This entry collects the mean nearest-neighbour distance and energy above the bulk of 19 single layers. The values are results of PET-OMat-S+D3(BJ) calculations performed with UPET 0.3.1.

```
crystal        mean nearest-neighbour distance (Å)  energy above the bulk (J/m²)
Bi5SbTe9                                     3.067                         0.395
InBiSe3                                      2.772                         0.372
TaVO5                                        1.806                         0.471
V2O5                                         1.721                         0.427
AlOF                                         1.853                         0.364
Li3AlGa2S6                                   2.329                         0.338
CdMoTeO6                                     1.873                         0.536
Sb2S2IBr                                     2.657                         0.461
MgZnCl4                                      2.483                         0.203
PtO2                                         2.047                         0.454
YInTe2Cl2                                    2.668                         0.207
Hf2BrN2Cl                                    2.345                         0.306
Ti2BrN2Cl                                    2.228                         0.345
NaLiNb2Br12                                  2.560                         0.251
Sc2BiSbTe2Se4                                2.802                         0.528
CdSnS2                                       2.555                         0.321
Bi5SbTe8Se                                   3.052                         0.401
SnS2                                         2.581                         0.313
Sn3Se5S                                      2.670                         0.356
```

At the upper end of the range in energy above the bulk stands CdMoTeO6, with 0.536 J/m². At the lower end stands MgZnCl4, with 0.203 J/m². The energy above the bulk and the mean nearest-neighbour distance do not appear to be related in any systematic way here.